We calculated the band gaps of 11 crystals that contain aluminium with SCAN as implemented in VASP 6.6.1, and the values are collected in the table. Structural relaxation had been carried out beforehand with PBE, and those structures were used without change. The values of mean atomic mass were taken from the formulas and were not part of the computed results.

| crystal | mean atomic mass (u) | band gap (eV) |
|---|---|---|
| AlH3O3 (P2_12_12_1) | 11.14 | 6.37 |
| Sc5AlN6 (C2/m) | 27.98 | 0.54 |
| Al3InO6 (Cm) | 29.18 | 3.67 |
| YAlO3 (R-3c) | 32.78 | 5.65 |
| Al4Ga3InN8 (P-4) | 34.00 | 2.70 |
| YAl3P3N (Cm) | 34.60 | 1.52 |
| SrAl2SnO6 (R32) | 35.63 | 1.03 |
| Y6AlGaN8 (C2/m) | 46.39 | 0.97 |
| Al4Ni2AgRu (R-3m) | 54.28 | 0.00 |
| TiTaAl2 (P4/mmm) | 70.70 | 0.00 |
| AlIn6Sb7 (Cm) | 112.02 | 0.00 |

For the 4 crystals that contain oxygen, the band gap averaged 4.18 eV. The other crystals averaged 0.82 eV. When the crystals were compared pairwise, the one with the higher mean atomic mass usually had the smaller band gap. The trend was broken by Al4Ga3InN8 and Sc5AlN6: although the mean atomic mass was higher for Al4Ga3InN8 (34.00 u) than for Sc5AlN6 (27.98 u), the band gap of Al4Ga3InN8 was larger, at 2.70 eV against 0.54 eV.